Here are calculated mean nearest-neighbour distance and formation energy for 10 crystals of three elements. The calculations were done with MACE-MPA-0 in MACE 0.3.16. I took the mean atomic mass straight from the formula, not from the calculations.

| crystal | mean atomic mass (u) | mean nearest-neighbour distance (Å) | formation energy (eV/atom) |
|---|---|---|---|
| InCuAu2 (Pmmm) | 143.08 | 2.90 | -0.08 |
| CsGeI3 (P4/mbm) | 117.25 | 3.26 | -0.99 |
| CoCuAu (P3m1) | 106.48 | 2.59 | 0.23 |
| Ga6Sb5As (Cm) | 91.84 | 2.62 | -0.18 |
| TaCu3S4 (P-43m) | 62.48 | 2.34 | -0.63 |
| AlGaNi2 (P4/mmm) | 53.52 | 2.51 | -0.51 |
| HfTiO4 (R-3m) | 48.39 | 2.11 | -3.29 |
| NiPdSi4 (R-3m) | 46.24 | 2.40 | -0.25 |
| VCoP2 (P6_3/mmc) | 42.96 | 2.28 | -0.63 |
| TaMn2B6 (P6/mmm) | 39.52 | 1.92 | -0.45 |

I see a general tendency for a higher mean atomic mass to go with a larger mean nearest-neighbour distance. InCuAu2 does not fit the trend. Compared with CsGeI3, its mean atomic mass is higher (143.08 u against 117.25 u), while its mean nearest-neighbour distance is smaller (2.90 Å against 3.26 Å). The largest mean nearest-neighbour distance in the table belongs to CsGeI3 (3.26 Å), the smallest to TaMn2B6 (1.92 Å).